Computed formation energy, volume per atom and density for crystals that contain silicon

The formation energy, volume per atom and density shown here for 10 crystals that contain silicon come from MACE-MPA-0+D3(BJ) calculations run in MACE. No calculation is needed for the mean atomic mass, since the formula fixes it.

\begin{tabular}{lrrrr}
\hline
crystal & formation energy (eV/atom) & volume per atom (Å³) & density (g/cm³) & mean atomic mass (u) \\
\hline
ZnAg2SiS4 (Pc) & -0.56 & 20.5 & 4.4 & 54.7 \\
HfIn2SiO7 (Cm) & -2.58 & 13.8 & 6.0 & 49.8 \\
Zr2SiPbO8 (I-4m2) & -2.66 & 12.7 & 5.9 & 45.5 \\
SiSn3O8 (Cmmm) & -2.11 & 11.1 & 6.4 & 42.7 \\
HfSi2SnO8 (P3m1) & -2.52 & 22.3 & 3.0 & 40.1 \\
ZrSiGe2O8 (Cmmm) & -2.45 & 9.9 & 5.5 & 32.7 \\
Y2Si2O7 (P2\_1/m) & -3.45 & 13.0 & 4.0 & 31.5 \\
Si2GeSnO8 (P3) & -2.28 & 18.3 & 2.8 & 31.3 \\
SiGeCO6 (P2) & -1.84 & 12.3 & 3.1 & 23.2 \\
SiO2 (I-42d) & -2.99 & 14.8 & 2.2 & 20.0 \\
\hline
\end{tabular}

Among these, SiSn3O8 has the highest density (6.4 g/cm³) and SiO2 has the lowest density (2.2 g/cm³). In most cases, the crystals with a higher mean atomic mass also show a higher density.

ZnAg2SiS4 doesn't follow this tendency: its mean atomic mass is higher than that of SiSn3O8 (54.7 u against 42.7 u), yet its density is lower (4.4 g/cm³ against 6.4 g/cm³). ZnAg2SiS4 has the heavier atoms but is still the less dense of the two. Its atoms take up more room, at 20.5 Å³ each compared with 11.1 Å³ for SiSn3O8. Because density is mean atomic mass divided by volume per atom, that is enough to put ZnAg2SiS4 behind.